### Minimum direct gap and elastic constant C12 across a set of crystals of three elements

This section collects the minimum direct gap and elastic constant C12 of 15 crystals of three elements. Every value was obtained from PBEsol calculations carried out in VASP.

| crystal | structure | minimum direct gap (eV) | C12 (GPa) |
|---|---|---|---|
| Al3BAs4 | R3m | 0.35 | 47 |
| Na3AsSe4 | I-43m | 0.38 | 15 |
| Si2GeC | I-42d | 0.40 | 80 |
| ZnHgS2 | P-4m2 | 0.48 | 39 |
| CsZnP | P-6m2 | 0.85 | 30 |
| In3Br2Cl | P-6m2 | 0.86 | 16 |
| Cs2Ge2O3 | R-3m | 0.93 | 26 |
| KPbBr3 | cubic perovskite | 1.43 | 6 |
| LiTaO2 | P6_3/mmc | 1.92 | 119 |
| ScAuO2 | P6_3/mmc | 1.92 | 76 |
| GaAsS4 | I-4 | 1.96 | 0 |
| KLuS2 | R-3m | 2.97 | 25 |
| Rb3As5O9 | P31m | 3.01 | 9 |
| Al4InN5 | R-3m | 3.23 | 128 |
| LiBF4 | P-43m | 9.10 | 28 |

Neither a rising nor a falling tendency of the elastic constant C12 with the minimum direct gap can be made out in these data. Of the crystals listed, Al4InN5 has the highest elastic constant C12 (128 GPa), while the lowest elastic constant C12 belongs to GaAsS4 (0 GPa).